Listed below are 9 crystals of space group Pmm2 that contain nitrogen together with their minimum optical phonon frequency, lattice parameter a and maximum zone-centre phonon frequency without LO shift. These values were obtained from calculations with r2SCAN performed in the unnamed plane-wave code.

```
crystal    min. optical phonon at Γ (cm⁻¹)   a (Å)  max. phonon at Γ, no LO shift (cm⁻¹)
NbVN2                               262.08  2.7668                                628.30
TaVN2                               242.79  2.7765                                647.09
NbWCN                               204.12  2.8524                                664.11
TaNbCN                              162.40  2.8630                                630.23
Al3InN4                             144.22  3.1833                                755.43
TaWN2                               142.33  2.8809                                603.41
Al2In2P3N                            70.76  3.8885                                646.42
AlIn5N6                              67.94  3.4458                                675.08
GaIn5N6                              66.29  3.4672                                628.31
```

The largest lattice parameter a in the table was found for Al2In2P3N (3.8885 Å), the smallest for NbVN2 (2.7668 Å). A tendency was apparent for the minimum optical phonon frequency to be lower in crystals whose lattice parameter a was larger. This did not hold for Al3InN4 and TaWN2. The lattice parameter a of Al3InN4, 3.1833 Å, exceeded that of TaWN2, 2.8809 Å, but the minimum optical phonon frequency of Al3InN4 was higher, at 144.22 cm⁻¹ against 142.33 cm⁻¹. Among the crystals in the table, 4 contain indium. Their mean lattice parameter a was 3.4962 Å, while that of the others was 2.8279 Å.

Whether all of these crystals could be prepared was not shown by the calculations, and several existed only in theory.